**Calculated minimum direct gaps of crystals with the wurtzite structure**

The table below lists the minimum direct gaps of 10 crystals with the wurtzite structure, calculated with r2SCAN0 in VASP 6.6.1. Prior to these calculations, all structures had been relaxed using PBE. The mean atomic mass listed in the table is not a calculated result. It follows directly from the chemical formula.

\begin{tabular}{lrr}
\hline
crystal & mean atomic mass (u) & minimum direct gap (eV) \\
\hline
AlN & 20.5 & 6.562 \\
BP & 20.9 & 4.443 \\
AlP & 29.0 & 4.147 \\
CuF & 41.3 & 3.233 \\
GaN & 41.9 & 3.941 \\
CuCl & 49.5 & 3.327 \\
GaP & 50.3 & 3.036 \\
CuBr & 71.7 & 3.120 \\
InP & 72.9 & 2.233 \\
CuI & 95.2 & 3.613 \\
\hline
\end{tabular}

Of the crystals in the table, AlN has the largest minimum direct gap (6.562 eV) and InP the smallest (2.233 eV). On the whole, the mean atomic mass is lower where the minimum direct gap is larger, though the tendency is not strict. Comparing CuI with GaP gives a counterexample. The minimum direct gap is larger for CuI (3.613 eV against 3.036 eV), while the mean atomic mass is higher (95.2 u against 50.3 u). The minimum direct gap is not monotonic in the series CuF 3.233 eV, CuCl 3.327 eV, CuBr 3.120 eV, CuI 3.613 eV, in which one element descends through its group.